Change in volume per atom, density of states near the Fermi level and distance to the site's neighbours of point defects in crystals that contain phosphorus

We start from a table of 19 point defects in crystals that contain phosphorus. The columns give the change in volume per atom, density of states near the Fermi level and distance to the site's neighbours, which were obtained from r2SCAN calculations run in VASP.

```
crystal,crystal structure,defect,change in volume (%),DOS within 0.4 eV of the Fermi level (states/eV per atom),mean distance to neighbours (Å)
BaPtP,P2_13,12.5% Te,3.677,0.385,2.7350
Nb4CoP,P4/mcc,"Te-doped, cell of 24 atoms",3.438,0.780,2.7529
BaFe2AsP,I4mm,"Cs-doped, cell of 25 atoms",2.073,0.708,3.6951
BaCuP,P6_3/mmc,"Ge-doped, cell of 24 atoms",1.447,0.218,2.4808
MoP,WC type,"Au-doped, cell of 36 atoms",1.279,0.360,2.5535
Ca2Sc2P2C,P-6m2,12.5% Ge,1.117,0.266,2.8242
KTiPBr2,P-6m2,"Se-doped, cell of 35 atoms",0.639,0.228,2.5443
W3Mo2P3C2,P3m1,16.7% Ta,0.617,0.329,2.3743
Au2PbP2,Cmcm,"Mg-doped, cell of 30 atoms",0.603,0.305,2.5274
Ti2SbP,P6_3/mmc,25% Cd,0.461,0.561,3.0008
Ga2SbP,P3m1,"Si-doped, cell of 36 atoms",0.218,0.151,2.4438
Ga6AsP2N3,P3m1,5.56% Mg,0.148,0.089,2.3827
Al3Ga3PN5,P3m1,"C-doped, cell of 36 atoms",0.138,0.041,1.9349
InB2As2P,P3m1,"C-doped, cell of 24 atoms",-0.092,0.117,2.1622
In2AsP,R-3m,25% Si,-0.166,0.425,2.8452
In3AsP2,P-3m1,16.7% Cd,-0.448,0.458,2.8028
Al3Ga3As2PN3,P31m,"Zn-doped, cell of 36 atoms",-0.533,0.123,2.2504
LiLaCdP2,Pmmm,25% Ga,-1.131,0.256,2.7459
YP,rock salt,6.25% Zr,-1.567,0.107,2.7368
```

If we sort by density of states near the Fermi level, Te-doped Nb4CoP comes out on top with 0.780 states/eV per atom and C-doped Al3Ga3PN5 ends up last with 0.041 states/eV per atom. Now compare distance to the site's neighbours with density of states near the Fermi level. On the whole, the crystals with a larger distance to the site's neighbours are also the ones whose density of states near the Fermi level is higher. A departure from this is found for YP with 6.25% Zr and W3Mo2P3C2 with 16.7% Ta. Although the distance to the site's neighbours of YP with 6.25% Zr is larger (2.7368 Å versus 2.3743 Å), its density of states near the Fermi level is lower (0.107 states/eV per atom versus 0.329 states/eV per atom). Ca2Sc2P2C with 12.5% Ge and BaPtP with 12.5% Te also go against the tendency. The distance to the site's neighbours of Ca2Sc2P2C with 12.5% Ge is larger (2.8242 Å versus 2.7350 Å), and still the density of states near the Fermi level of Ca2Sc2P2C with 12.5% Ge, at 0.266 states/eV per atom, is lower than that of BaPtP with 12.5% Te, at 0.385 states/eV per atom. Te-doped Nb4CoP and LiLaCdP2 with 25% Ga have almost equal distance to the site's neighbours, 2.7529 Å and 2.7459 Å. Their density of states near the Fermi level, however, is quite different, 0.780 states/eV per atom for Te-doped Nb4CoP and 0.256 states/eV per atom for LiLaCdP2 with 25% Ga. If we pick out the 3 crystals that contain nitrogen, their mean density of states near the Fermi level is 0.084 states/eV per atom, compared with 0.353 states/eV per atom for the remaining ones.